### Crystals of space group P1 and their band gap and effective hole mass

I ran mBJ calculations in VASP 6.6.1 for 19 crystals of space group P1. The table gives their band gap and effective hole mass. I took structures that had already been relaxed with r2SCAN. Mean atomic mass needs no calculation here. The formula alone gives it.

```json
[
  {"crystal": "Cs4Te3Se3", "band gap (eV)": 1.26, "mean atomic mass (u)": 115, "hole mass (mₑ)": 2.788},
  {"crystal": "AlGa10InSb8As4", "band gap (eV)": 0.65, "mean atomic mass (u)": 88, "hole mass (mₑ)": 0.129},
  {"crystal": "ZnCdSn2As2P2", "band gap (eV)": 0.91, "mean atomic mass (u)": 78, "hole mass (mₑ)": 0.200},
  {"crystal": "ZrZnCu2Se3S", "band gap (eV)": 1.12, "mean atomic mass (u)": 69, "hole mass (mₑ)": 0.838},
  {"crystal": "MgAg2HgAs2S6", "band gap (eV)": 2.16, "mean atomic mass (u)": 65, "hole mass (mₑ)": 1.323},
  {"crystal": "Mg2GeSnAs3P", "band gap (eV)": 1.65, "mean atomic mass (u)": 62, "hole mass (mₑ)": 0.311},
  {"crystal": "Mg2GeSnAsP3", "band gap (eV)": 2.12, "mean atomic mass (u)": 51, "hole mass (mₑ)": 0.383},
  {"crystal": "MgZn3Cd4O8", "band gap (eV)": 1.92, "mean atomic mass (u)": 50, "hole mass (mₑ)": 1.010},
  {"crystal": "MgZnCd2O4", "band gap (eV)": 2.24, "mean atomic mass (u)": 47, "hole mass (mₑ)": 1.316},
  {"crystal": "MgZn3Cd2O6", "band gap (eV)": 2.25, "mean atomic mass (u)": 45, "hole mass (mₑ)": 1.255},
  {"crystal": "ScAlGa2In4O12", "band gap (eV)": 3.51, "mean atomic mass (u)": 43, "hole mass (mₑ)": 2.041},
  {"crystal": "MgZnCdO3", "band gap (eV)": 2.79, "mean atomic mass (u)": 42, "hole mass (mₑ)": 1.673},
  {"crystal": "MgZn2CdO4", "band gap (eV)": 2.66, "mean atomic mass (u)": 41, "hole mass (mₑ)": 1.308},
  {"crystal": "ZnCd3Si2Ge2O12", "band gap (eV)": 3.79, "mean atomic mass (u)": 40, "hole mass (mₑ)": 1.998},
  {"crystal": "Zn3CdSi2Ge2O12", "band gap (eV)": 4.24, "mean atomic mass (u)": 35, "hole mass (mₑ)": 2.411},
  {"crystal": "ScAl4GaIn2O12", "band gap (eV)": 4.27, "mean atomic mass (u)": 32, "hole mass (mₑ)": 5.657},
  {"crystal": "Mg3Si2Ge2SnN8", "band gap (eV)": 2.55, "mean atomic mass (u)": 32, "hole mass (mₑ)": 2.105},
  {"crystal": "Mg3CdSi2Ge2N8", "band gap (eV)": 3.57, "mean atomic mass (u)": 31, "hole mass (mₑ)": 1.351},
  {"crystal": "Mg3ZnSi2Ge2N8", "band gap (eV)": 4.33, "mean atomic mass (u)": 28, "hole mass (mₑ)": 1.838}
]
```

Mg3ZnSi2Ge2N8 has the largest band gap in the table, at 4.33 eV. AlGa10InSb8As4 has the smallest, at 0.65 eV. Crystals with a larger band gap mostly have a lower mean atomic mass. It is a tendency, not a strict rule. Against this, ScAlGa2In4O12 has a larger band gap than Mg3Si2Ge2SnN8 (3.51 eV against 2.55 eV). Its mean atomic mass, 43 u, is higher than that of Mg3Si2Ge2SnN8, 32 u. Cs4Te3Se3 and ZnCdSn2As2P2 form a further exception. Cs4Te3Se3 has 1.26 eV for its band gap and ZnCdSn2As2P2 has 0.91 eV, so the band gap of Cs4Te3Se3 is larger. Even so, Cs4Te3Se3 has a mean atomic mass of 115 u, which is higher than the 78 u of ZnCdSn2As2P2. Averaged over the 5 crystals that contain silicon, the band gap is 3.70 eV. For the rest it is 2.11 eV.